## A survey of maximum zone-centre phonon frequency without LO shift and mean nearest-neighbour distance in crystals of space group I4mm

This table gathers the maximum zone-centre phonon frequency without LO shift and mean nearest-neighbour distance of 12 crystals of space group I4mm, all computed at the PET-OMat-S level with UPET.

```
crystal      max. phonon at Γ, no LO shift (cm⁻¹)  mean nearest-neighbour distance (Å)
CoNi2Pd2                                    253.1                                2.561
WMoO5                                       936.3                                1.886
WGeO5                                      1014.6                                1.828
HfTiVN3                                     628.4                                2.074
FeCoPt                                      243.5                                2.512
BaCuGe3                                     193.6                                2.739
ZrVHg                                       227.2                                2.919
HfRuWN3                                     746.8                                2.068
WMoN2                                       552.2                                2.087
MnGe4Te3Se2                                 180.4                                2.744
BaHfCuO4                                    616.0                                2.100
ZrWSe5                                      300.6                                2.425
```

The table points to an inverse tendency: the mean nearest-neighbour distance mostly declines as the maximum zone-centre phonon frequency without LO shift grows. The trend fails for CoNi2Pd2 against FeCoPt: CoNi2Pd2 leads in maximum zone-centre phonon frequency without LO shift (253.1 cm⁻¹ against 243.5 cm⁻¹), but its mean nearest-neighbour distance is larger (2.561 Å against 2.512 Å). These calculations do not reveal whether each crystal can be made in practice. Some of the structures considered here are purely hypothetical.